**Debye temperature and bulk modulus for a set of crystals that contain barium**

Unnamed-code calculations with PBEsol gave the Debye temperature and bulk modulus of the 11 crystals that contain barium in the table. Unlike the other columns, the mean atomic mass is fixed by the formula alone.

```
crystal        structure  elastic Debye temperature (K)  bulk modulus (GPa)  mean atomic mass (u)
Ba2Mn2As2O      P6_3/mmc                         275.35               54.76                    79
Ba2TiNbO6         P4/mmm                         577.41              181.92                    51
Ba2CaNb4PbO12     I4/mmm                         457.28              189.51                    54
BaSrAsCl          P4/mmm                         231.98               37.06                    84
BaCaLi2Bi2         P-3m1                         226.62               32.64                   102
BaZnO2              Cmcm                         365.29              101.04                    59
BaCaO4            P2_1/c                         380.80               81.56                    40
BaCuTe2           P4/nmm                         172.60               40.85                   114
Ba3Na3BiP2           P-6                         221.26               31.94                    84
BaSeO3            P2_1/m                         286.83               49.35                    53
Ba3Bi2O6          I4/mmm                         264.28               77.93                    84
```

On the whole, the mean atomic mass is lower for crystals whose Debye temperature is higher. An exception: Ba2TiNbO6 has a higher Debye temperature than BaCaO4 (577.41 K against 380.80 K), yet its mean atomic mass is higher (51 u against 40 u). The highest Debye temperature belongs to Ba2TiNbO6, at 577.41 K, and the lowest Debye temperature to BaCuTe2, at 172.60 K. Mean Debye temperature: 372.46 K for the 7 crystals that contain oxygen, 213.12 K for the remaining ones. Such calculations cannot tell whether all of these crystals can be prepared. Some of them are known only on paper.